**Films with (100) faces that contain phosphorus: computed ionisation energy and surface energy**

Listed are 7 films with (100) faces that contain phosphorus with their ionisation energy and surface energy, all calculated with PBE as implemented in the unnamed plane-wave code.

| crystal | crystal structure | film | ionisation energy (eV) | surface energy (J/m²) |
|---|---|---|---|---|
| Li3PSe2S2(100) | P-42_1m | 9.2 Å | 5.94 | 0.21 |
| Ga6Sb2AsP3(100) | C2 | 18.4 Å | 4.82 | 0.49 |
| Ca4P2O(100) | I4/mmm | 9.0 Å | 2.97 | 0.78 |
| AlGa4P5(100) | Imm2 | 7.8 Å | 5.46 | 0.78 |
| BeCdSn2P4(100) | I-4 | 14.2 Å | 4.71 | 0.85 |
| Al4GaP5(100) | Imm2 | 5.8 Å | 5.55 | 0.93 |
| CoP2(100) | P2_1/c | 10.1 Å | 5.17 | 1.16 |

In this set, ionisation energies and surface energies vary without any clear connection. The surface energy of CoP2(100), 1.16 J/m², is the highest surface energy listed, while that of Li3PSe2S2(100), 0.21 J/m², is the lowest surface energy.